## Mean nearest-neighbour distance, density of states near the Fermi level and formation energy for a set of crystals that contain hafnium

The mean nearest-neighbour distance, density of states near the Fermi level and formation energy of 15 crystals that contain hafnium are listed below. They were computed with VASP 6.6.1, using PBEsol.

```
crystal	mean nearest-neighbour distance (Å)	DOS within 0.2 eV of the Fermi level (states/eV per atom)	formation energy (eV/atom)
Hf2W (Fmmm)	2.76	1.351	0.17
HfTiNb2Si4 (R3m)	2.55	0.626	-0.40
HfVRe (Imma)	2.72	0.510	-0.41
HfTi2MoSi4 (Pmm2)	2.57	0.582	-0.48
Hf3Ni4Si (Pm)	2.48	0.580	-0.54
MgHfAg2Se4 (P-3m1)	2.49	0.451	-0.59
HfGaCo (P-62m)	2.53	0.694	-0.61
HfTiV2Si4 (Pm)	2.46	0.634	-0.61
HfSnSe4 (R-3m)	2.76	0.350	-0.62
HfTi2IrSi4 (Pm)	2.49	0.495	-0.70
Hf3TaC4 (P4/mmm)	2.25	0.184	-0.96
HfNb2CN2 (P3m1)	2.21	0.410	-1.24
HfTi3C2N2 (Pmm2)	2.14	0.273	-1.47
Hf4N3 (I4/mmm)	2.20	0.424	-1.71
Zr3Hf2N5 (C2/m)	2.24	0.320	-1.98
```

At the top of the range in density of states near the Fermi level stands Hf2W, with 1.351 states/eV per atom. At the bottom stands Hf3TaC4, with 0.184 states/eV per atom. In most cases, a higher formation energy goes with a higher density of states near the Fermi level. Compare HfVRe with HfGaCo. The formation energy is higher for HfVRe (−0.41 eV/atom) than for HfGaCo (−0.61 eV/atom). Still, the density of states near the Fermi level of HfVRe is lower, at 0.510 states/eV per atom against 0.694 states/eV per atom. Hf3TaC4 and Hf4N3 also depart from the trend. With −0.96 eV/atom, Hf3TaC4 has a higher formation energy than Hf4N3, which has −1.71 eV/atom. The density of states near the Fermi level of Hf3TaC4 (0.184 states/eV per atom) is still lower than the density of states near the Fermi level of Hf4N3 (0.424 states/eV per atom). The mean density of states near the Fermi level is 0.289 states/eV per atom for the 3 crystals that contain carbon. It is 0.585 states/eV per atom for the remaining crystals.